# Point defects in crystals that contain rhodium compared by substitution energy and distance to the site's neighbours

We calculated the substitution energy and distance to the site's neighbours of 9 point defects in crystals that contain rhodium with SevenNet-l3i5 in SevenNet, and the results are listed below.

```
crystal   crystal structure                                                                defect  substitution energy (eV)  mean distance to neighbours (Å)
Li4RhH4                I4/m                                             F-doped, cell of 36 atoms                    −3.451                            1.876
LaRh3B                Pm-3m                                             C-doped, cell of 40 atoms                     1.420                            2.081
RhO2               P4_2/mnm                                             F-doped, cell of 24 atoms                    −1.393                            2.110
Al4CuRh                I422                                            Li-doped, cell of 24 atoms                     0.492                            2.618
VRh                  P4/mmm                                            Mn-doped, cell of 32 atoms                    −0.124                            2.668
ThRh2Si2             I4/mmm                                            Bi-doped, cell of 25 atoms                     2.258                            2.759
Pt2Rh             CdI2 type  Au-doped, +1.5% biaxial strain in the (0001) plane, cell of 27 atoms                     0.276                            2.820
Ti2Rh                I4/mmm                                            Mn-doped, cell of 27 atoms                     0.700                            2.890
BaRh2           cubic Laves                                            La-doped, cell of 24 atoms                    −1.580                            3.269
```

No crystal here goes above the substitution energy of Bi-doped ThRh2Si2, which is 2.258 eV, or below that of F-doped Li4RhH4, which is −3.451 eV. Sorting by substitution energy leaves the distance to the site's neighbours scattered without a clear pattern.

We treat the defects as neutral, with energies given for exchange of atoms with the pure elements.